Below are 8 crystals that contain oxygen. Their maximum atomic spin moment and band gap were computed at the mBJ level with VASP 6.6.1. The geometries used here come from an earlier relaxation with PBE. Note on the mass column: it comes from the formula alone, not from the calculations.

| crystal | structure | max. spin moment of an atom (μB) | band gap (eV) | mean atomic mass (u) |
|---|---|---|---|---|
| LiMnAsO4 | I-4 | 4.610 | 3.6 | 28.7 |
| Ti2MnNiO6 | R3 | 4.500 | 1.8 | 30.5 |
| Mn2O3 | Ia-3 | 3.692 | 1.5 | 31.6 |
| Ni4SiGeO8 | F-43m | 1.785 | 3.8 | 33.1 |
| VO | R-3m | 2.451 | 2.3 | 33.5 |
| Co3O4 | Fd-3m | 3.076 | 0.0 | 34.4 |
| Rb3KNi2O4 | Amm2 | 1.466 | 3.1 | 47.7 |
| ZrHf2MoO8 | Amm2 | 1.782 | 2.5 | 56.0 |

The maximum atomic spin moment and the mean atomic mass are roughly opposed here. A larger maximum atomic spin moment generally comes with a lower mean atomic mass. Co3O4 and Ni4SiGeO8 run against this tendency. Although Co3O4 has the larger maximum atomic spin moment (3.076 μB, compared with 1.785 μB for Ni4SiGeO8), its mean atomic mass of 34.4 u is higher than the 33.1 u of Ni4SiGeO8. The mean maximum atomic spin moment depends on the group. It is 4.267 μB for the 3 crystals that contain manganese. It is 2.112 μB for those that do not. The maximum atomic spin moment ranges from 1.466 μB for Rb3KNi2O4 to 4.610 μB for LiMnAsO4. So LiMnAsO4 has the largest value, and Rb3KNi2O4 has the smallest.